Results for crystals of space group R3m: maximum zone-centre phonon frequency without LO shift and volume per atom

Computed values of the maximum zone-centre phonon frequency without LO shift and volume per atom are given for 11 crystals of space group R3m. We used PBEsol within the unnamed code.

<table>
<tr><th>crystal</th><th>max. phonon at Γ, no LO shift (cm⁻¹)</th><th>volume per atom (Å³)</th></tr>
<tr><td>BiSb</td><td>117.0</td><td>32.4</td></tr>
<tr><td>AlIn3As2P2</td><td>420.8</td><td>25.4</td></tr>
<tr><td>CdS</td><td>295.6</td><td>24.7</td></tr>
<tr><td>Mg2Be2TeSe3</td><td>530.1</td><td>22.7</td></tr>
<tr><td>InAgSn</td><td>124.5</td><td>22.6</td></tr>
<tr><td>Zn3HgSeS3</td><td>301.4</td><td>21.4</td></tr>
<tr><td>BBiAsP</td><td>581.2</td><td>20.9</td></tr>
<tr><td>AlSbAsN</td><td>675.5</td><td>20.1</td></tr>
<tr><td>TiNbN2</td><td>573.1</td><td>12.4</td></tr>
<tr><td>RuWN</td><td>539.2</td><td>11.4</td></tr>
<tr><td>HfGe2N4</td><td>867.3</td><td>11.2</td></tr>
</table>

BiSb has the largest volume per atom in the table, at 32.4 Å³. HfGe2N4 has the smallest, at 11.2 Å³. In most cases, the crystals with a higher maximum zone-centre phonon frequency without LO shift have a smaller volume per atom. AlIn3As2P2 and InAgSn run against this trend. AlIn3As2P2 has the higher maximum zone-centre phonon frequency without LO shift (420.8 cm⁻¹ against 124.5 cm⁻¹). Yet its volume per atom is larger (25.4 Å³ against 22.6 Å³).